### A table of effective electron mass and band gap for crystals of three elements

Using LDA in SIESTA, we calculated the effective electron mass and band gap of 14 crystals of three elements, and the results are listed below. For the record, PBE+D3(BJ) was used to relax the crystal structures before these values were calculated. The mean atomic mass is not a calculated result. It follows directly from the formula.

```
crystal           mean atomic mass (u)  electron mass (mₑ)  band gap (eV)
ScB5N6 (R32)                        15                 0.7           2.12
Ta2Mo2O11 (R-3m)                    49                 0.7           2.41
YTaCl8 (P2)                         55                 2.3           1.82
WMoO4 (P-3m1)                       57                 0.6           0.40
MoSeS (P6_3mc)                      69                 0.5           0.64
ZrPtS4 (C2/m)                       69                 0.9           0.62
Mo4Se7S (P3m1)                      81                 0.6           0.58
YTaBr8 (P2)                         91                 1.5           1.25
Cd3Pb5O8 (Imm2)                     94                 0.4           1.23
W4Se5S3 (P3m1)                     102                 0.5           0.68
SbSeI (Pnma)                       109                 0.2           1.21
W4Se7S (P3m1)                      110                 0.5           0.71
AuBiBr4 (Cmmm)                     121                 0.3           0.49
BiSeI (Pnma)                       138                 0.2           1.33
```

Splitting the table, the 3 entries that contain tantalum come out at a mean effective electron mass of 1.5 mₑ, compared with 0.5 mₑ for the remainder. In most cases, the crystals with a larger effective electron mass show a lower mean atomic mass. Exceptions exist. Take YTaBr8: its effective electron mass, 1.5 mₑ, is larger than that of WMoO4, 0.6 mₑ. Yet its mean atomic mass, 91 u, is higher than that of WMoO4, 57 u.